For 14 films with (100) faces, surface energy and mean nearest-neighbour distance were calculated with SevenNet-0, using SevenNet.

| crystal | crystal structure | film | surface energy (J/m²) | mean nearest-neighbour distance (Å) |
|---|---|---|---|---|
| Ti6CN5(100) | C2/m | 4.5 Å | 2.7 | 2.052 |
| FeCo(100) | Cmmm | 5.6 Å | 2.7 | 2.463 |
| FeNi3(100) | Pmmn | 6.1 Å | 1.7 | 2.458 |
| W2MoSi6(100) | C2/m | 11.8 Å | 1.7 | 2.531 |
| Ni3Pt(100) | C2/m | 4.2 Å | 1.7 | 2.463 |
| P3N5(100) | Imm2 | 5.2 Å | 1.5 | 1.559 |
| ZrGa3(100) | I4/mmm | 9.7 Å | 1.2 | 2.781 |
| SrFe2As2(100) | I4/mmm | 7.9 Å | 1.0 | 2.473 |
| NiPdSiGe(100) | Pmn2_1 | 3.4 Å | 0.9 | 2.293 |
| InNi2Sb(100) | Pmn2_1 | 3.8 Å | 0.8 | 2.487 |
| CuAg2Sn(100) | Pmn2_1 | 9.2 Å | 0.6 | 2.824 |
| TiVO4(100) | P-42_1m | 9.2 Å | 0.5 | 1.834 |
| Mg4HgTe5(100) | I-4 | 20.4 Å | 0.4 | 2.786 |
| CuS2(100) | Pnnm | 11.8 Å | 0.3 | 2.137 |

Here the mean nearest-neighbour distance says little about the surface energy. Mean nearest-neighbour distance ranges from 1.559 Å for P3N5(100) to 2.824 Å for CuAg2Sn(100).